Calculated energy above the bulk and band gap for sheets that contain molybdenum

The table below contains 9 sheets that contain molybdenum. For each of them it gives the energy above the bulk and band gap, which were calculated with r2SCAN+D3(BJ) using the unnamed plane-wave code.

| crystal | form | energy above the bulk (J/m²) | band gap (eV) |
|---|---|---|---|
| TaWMoS6 | single layer | 0.5 | 0.00 |
| MoS2 | 3 layers | 0.5 | 1.17 |
| Mo3TeSeS4 | 2 layers | 0.5 | 0.96 |
| ReMoSeS3 | single layer | 0.5 | 0.00 |
| WMoO4 | single layer | 0.4 | 1.25 |
| WMoTe4 | 4 layers | 0.4 | 0.98 |
| Nb2W2MoS10 | single layer | 0.5 | 0.00 |
| WMoSe3S | 3 layers | 0.5 | 0.86 |
| MoTeS | 3 layers | 0.7 | 0.00 |

In most cases, a crystal whose energy above the bulk is higher has a band gap that is smaller, although there are exceptions. Not every pair follows the trend. MoS2, whose energy above the bulk is higher than that of WMoTe4 (0.5 J/m² versus 0.4 J/m²), has a band gap of 1.17 eV, which is larger than the 0.98 eV found for WMoTe4.